Calculations with CP2K at the PBE level furnish the formation energy and minimum direct gap of the 16 crystals that contain lithium collected in the following table. Unlike the other columns, the mean atomic mass is fixed by the formula alone and was not calculated.

```json
[
  {"crystal": "NaLiH2 (P4/mmm)", "formation energy (eV/atom)": -0.24, "minimum direct gap (eV)": 4.1, "mean atomic mass (u)": 8.0},
  {"crystal": "Li7InO4 (C2/m)", "formation energy (eV/atom)": -1.41, "minimum direct gap (eV)": 1.3, "mean atomic mass (u)": 18.9},
  {"crystal": "Li6IClO2 (P4/mmm)", "formation energy (eV/atom)": -1.69, "minimum direct gap (eV)": 4.3, "mean atomic mass (u)": 23.6},
  {"crystal": "Li6WSiO8 (Pm)", "formation energy (eV/atom)": -2.35, "minimum direct gap (eV)": 3.5, "mean atomic mass (u)": 23.8},
  {"crystal": "Li2ZrO3 (C2/c)", "formation energy (eV/atom)": -2.75, "minimum direct gap (eV)": 3.9, "mean atomic mass (u)": 25.5},
  {"crystal": "Li4SiGeS6 (Cm)", "formation energy (eV/atom)": -0.98, "minimum direct gap (eV)": 2.4, "mean atomic mass (u)": 26.7},
  {"crystal": "Li5TaO5 (C2/m)", "formation energy (eV/atom)": -2.39, "minimum direct gap (eV)": 4.1, "mean atomic mass (u)": 26.9},
  {"crystal": "LiVS3 (R3c)", "formation energy (eV/atom)": -0.76, "minimum direct gap (eV)": 0.6, "mean atomic mass (u)": 30.8},
  {"crystal": "LiIO4 (I4_1/a)", "formation energy (eV/atom)": -0.41, "minimum direct gap (eV)": 2.5, "mean atomic mass (u)": 33.0},
  {"crystal": "Li2TaVO6 (R-3)", "formation energy (eV/atom)": -2.48, "minimum direct gap (eV)": 1.6, "mean atomic mass (u)": 34.2},
  {"crystal": "Li4Br3Cl (Pm-3m)", "formation energy (eV/atom)": -1.67, "minimum direct gap (eV)": 5.1, "mean atomic mass (u)": 37.9},
  {"crystal": "NaLiGe2 (C2/c)", "formation energy (eV/atom)": 0.04, "minimum direct gap (eV)": 0.6, "mean atomic mass (u)": 43.8},
  {"crystal": "Li5TaSe5 (C2/m)", "formation energy (eV/atom)": -1.01, "minimum direct gap (eV)": 0.6, "mean atomic mass (u)": 55.5},
  {"crystal": "LiAsSe2 (R-3m)", "formation energy (eV/atom)": -0.54, "minimum direct gap (eV)": 1.2, "mean atomic mass (u)": 60.0},
  {"crystal": "LiNbSe3 (R3c)", "formation energy (eV/atom)": -0.75, "minimum direct gap (eV)": 0.5, "mean atomic mass (u)": 67.4},
  {"crystal": "LiBiSe2 (P4mm)", "formation energy (eV/atom)": -0.66, "minimum direct gap (eV)": 0.1, "mean atomic mass (u)": 93.5}
]
```

There is a general tendency for the mean atomic mass to be lower in those crystals whose minimum direct gap is larger. Compare Li4Br3Cl with Li7InO4. With 5.1 eV against 1.3 eV, Li4Br3Cl has a larger minimum direct gap, yet its mean atomic mass of 37.9 u is higher than the 18.9 u of Li7InO4. The extremes of minimum direct gap are found in Li4Br3Cl (5.1 eV) and LiBiSe2 (0.1 eV).